### Minimum optical phonon frequency, lattice parameter a and density across crystals of space group I4/mmm

The table below lists minimum optical phonon frequency, lattice parameter a and density for 15 crystals of space group I4/mmm. All values are calculated, using HISS in the unnamed plane-wave code.

```
crystal  min. optical phonon at Γ (cm⁻¹)   a (Å)  density (g/cm³)
Ba2GeO4                              108  3.9574              6.7
Nb2V                                 133  3.1616              8.0
Pt3Re                                119  3.8417             21.9
SiPb2O4                             -109  3.6628              9.2
Zr3In                                122  4.3570              7.1
Sr2SiO4                              153  3.6795              5.4
Zr3Sn                                127  4.3414              7.2
Hf3C2N                               142  3.2466             13.1
Ti3C2N                               277  3.0094              5.2
Zr3Ag                                 52  4.3027              7.3
Cd2SiO4                              103  3.5092              7.3
WSi2                                 272  3.1932             10.1
MgZr3                                 76  4.4393              5.4
Zr3C2N                               195  3.2826              6.9
V2W                                  192  3.0220             11.5
```

- Lattice parameter a and minimum optical phonon frequency tend to go opposite ways. Where the lattice parameter a is larger, the minimum optical phonon frequency is usually lower.
- The trend breaks for Zr3In and SiPb2O4. Their lattice parameters a are 4.3570 Å and 3.6628 Å, their minimum optical phonon frequencies 122 cm⁻¹ and -109 cm⁻¹. So Zr3In has the larger lattice parameter a but a higher minimum optical phonon frequency.
- Group the crystals by whether they contain carbon. The 3 that do have a mean minimum optical phonon frequency of 205 cm⁻¹. The others come to 112 cm⁻¹.
- For Sr2SiO4 the lattice parameter a is 3.6795 Å, for SiPb2O4 it is 3.6628 Å, so nearly the same. The minimum optical phonon frequency is 153 cm⁻¹ for Sr2SiO4 but -109 cm⁻¹ for SiPb2O4.

If a phonon frequency in the table is negative, read it as imaginary. That tells us the structure is unstable in this form.